# Results for crystals that contain scandium, Poisson's ratio, minimum optical phonon frequency, transverse speed of sound and elastic constant C11

Here are the calculated Poisson's ratio, minimum optical phonon frequency, transverse speed of sound and elastic constant C11 for 7 crystals that contain scandium, obtained with SevenNet-l3i5 in SevenNet 0.13.0.

<table>
<tr><th>crystal</th><th>Poisson's ratio</th><th>min. optical phonon at Γ (cm⁻¹)</th><th>transverse speed of sound (km/s)</th><th>C11 (GPa)</th></tr>
<tr><td>ScAlN2 (P4/mmm)</td><td>0.237</td><td>32</td><td>5.854</td><td>425.34</td></tr>
<tr><td>Sc4AlN5 (I4/mmm)</td><td>0.226</td><td>-170</td><td>5.768</td><td>399.80</td></tr>
<tr><td>Sc2GaN3 (P-3m1)</td><td>0.318</td><td>75</td><td>3.934</td><td>345.16</td></tr>
<tr><td>ScHfTiCuO6 (R3)</td><td>0.339</td><td>75</td><td>2.878</td><td>259.50</td></tr>
<tr><td>La2LuScO6 (P-6m2)</td><td>0.309</td><td>68</td><td>3.009</td><td>204.37</td></tr>
<tr><td>MgScCu2 (Heusler)</td><td>0.354</td><td>114</td><td>2.489</td><td>133.67</td></tr>
<tr><td>Sc2GaInS6 (R3)</td><td>0.354</td><td>63</td><td>2.512</td><td>109.65</td></tr>
</table>

The minimum optical phonon frequency is highest for MgScCu2 (114 cm⁻¹) and lowest for Sc4AlN5 (-170 cm⁻¹). On the whole, the Poisson's ratio is higher where the minimum optical phonon frequency is higher. Sc2GaN3 and Sc2GaInS6 go against this. The minimum optical phonon frequency of Sc2GaN3 is higher (75 cm⁻¹ against 63 cm⁻¹), but its Poisson's ratio is lower (0.318 against 0.354). The 3 crystals that contain nitrogen have a mean minimum optical phonon frequency of -21 cm⁻¹. For the others the mean is 80 cm⁻¹.

Read any negative phonon frequency in the table as imaginary. An imaginary frequency means the structure is not stable in this form.